Listed here are effective hole mass, formation energy and density for 14 crystals that contain antimony. The values were obtained from calculations with r2SCAN+D3(BJ) in the unnamed code.

\begin{tabular}{lrrr}
\hline
crystal & hole mass (mₑ) & formation energy (eV/atom) & density (g/cm³) \\
\hline
Hf2AlPt2Sb (I-42d) & 0.53 & -1.099 & 12.25 \\
Mg2Bi3SbO12 (Cmm2) & 1.62 & -1.572 & 7.47 \\
BiSbTe3 (P2/m) & 0.13 & -0.199 & 6.99 \\
Bi3SbSe4S2 (Pm) & 0.27 & -0.426 & 6.79 \\
Bi2Sb4Te9 (Cm) & 0.12 & -0.176 & 6.78 \\
BiSbTe2S (R3m) & 0.33 & -0.232 & 6.71 \\
Mg2BiSb3O12 (Cmm2) & 1.56 & -1.858 & 6.55 \\
BiSb3Te2Se4 (Cm) & 0.60 & -0.264 & 6.46 \\
BiSbSe2S (P2/m) & 0.23 & -0.383 & 6.39 \\
Sb6Te4Se4S (Cm) & 0.24 & -0.223 & 5.98 \\
Ga4GeSb2Te (I-42m) & 0.09 & -0.215 & 5.50 \\
AlGa2Sb3 (P3m1) & 0.11 & -0.215 & 5.15 \\
BiSb2AsS6 (Cm) & 1.18 & -0.311 & 4.80 \\
SbAsS3 (C2/m) & 0.78 & -0.254 & 4.09 \\
\hline
\end{tabular}

Crystals with a larger effective hole mass mostly have a lower formation energy. Not all crystals follow this pattern. For SbAsS3, the effective hole mass is 0.78 mₑ and thus larger than the 0.27 mₑ of Bi3SbSe4S2, while the formation energy of SbAsS3 (-0.254 eV/atom) is higher than that of Bi3SbSe4S2 (-0.426 eV/atom). A mean effective hole mass of 0.25 mₑ is found for the 6 crystals that contain tellurium. For the others, the mean is 0.79 mₑ. Mg2Bi3SbO12 shows the largest effective hole mass of the table and Ga4GeSb2Te the smallest.